Calculated values: Young's modulus, formation energy, transverse speed of sound and elastic constant C12 of crystals that contain selenium

Listed here are the Young's modulus, formation energy, transverse speed of sound and elastic constant C12 of 8 crystals that contain selenium. Each value was computed with PET-MAD-S 1.6+D3(BJ) in UPET.

```
crystal	structure	Young's modulus (GPa)	formation energy (eV/atom)	transverse speed of sound (km/s)	C12 (GPa)
MgScSe2I	I-4m2	41.2	-1.4582	1.9	27.9
Mg2Zn3SeS4	R3m	69.2	-1.2673	2.7	52.1
Be3CdSeS3	P3m1	106.4	-1.0105	3.3	48.7
MgHgTeSe	R3m	38.7	-0.7420	1.6	34.8
Zn5Te3Se2	R3m	69.3	-0.6577	2.2	35.4
Cd3Hg2SeS4	I-4m2	36.9	-0.6105	1.5	39.8
Zn2Hg2SeS3	R3m	52.8	-0.5870	1.7	46.7
GaCu2BSe4	I-4	95.4	-0.3714	2.5	60.8
```

Of these crystals, Be3CdSeS3 has the highest transverse speed of sound, at 3.3 km/s. Cd3Hg2SeS4 has the lowest transverse speed of sound, at 1.5 km/s. Crystals with a higher transverse speed of sound mostly have a higher Young's modulus too. One exception is MgScSe2I against Zn2Hg2SeS3. MgScSe2I has the higher transverse speed of sound (1.9 km/s against 1.7 km/s), but its Young's modulus is lower: 41.2 GPa against 52.8 GPa. Crystals that contain mercury, 3 of them, have a mean transverse speed of sound of 1.6 km/s. The remaining ones have a mean of 2.5 km/s.